Below are 10 crystals that contain tellurium. Their minimum optical phonon frequency, density and transverse speed of sound come from PET-MAD-S 1.6 calculations carried out in UPET 0.3.1.

| crystal | structure | min. optical phonon at Γ (cm⁻¹) | density (g/cm³) | transverse speed of sound (km/s) |
|---|---|---|---|---|
| GeSn2Te2Se | P-3m1 | −51.1 | 6.2 | 2.049 |
| TiTl2CdTe4 | I-42m | 12.3 | 6.8 | 1.280 |
| Mg3Hg3Te4Se2 | P3m1 | 15.7 | 5.8 | 1.535 |
| SnPb2TeSe2 | I4/mmm | 19.1 | 7.4 | 1.343 |
| Cd5Te2Se2S | R3m | 23.9 | 5.5 | 1.671 |
| Mg3ZnTe3Se | R3m | 26.5 | 4.1 | 1.917 |
| Mg5TeSe4 | I-4m2 | 49.2 | 3.4 | 2.240 |
| CdPbTeSe | R3m | 52.6 | 7.6 | 1.527 |
| Zn3Te2Se | I-4m2 | 58.5 | 5.5 | 2.186 |
| Zn5Te4Se | I-4 | 68.5 | 5.6 | 2.120 |

The transverse speed of sound and the density tend to move in opposite directions: a higher transverse speed of sound usually means a lower density. The tendency does not hold for GeSn2Te2Se and Cd5Te2Se2S. Although GeSn2Te2Se has the higher transverse speed of sound, 2.049 km/s compared with 1.671 km/s, its density of 6.2 g/cm³ is higher than the 5.5 g/cm³ of Cd5Te2Se2S. CdPbTeSe has the highest density in the table, 7.6 g/cm³, and Mg5TeSe4 the lowest, 3.4 g/cm³. Read the negative entries in the frequency table as imaginary frequencies. They mean the structure is not stable in the form shown.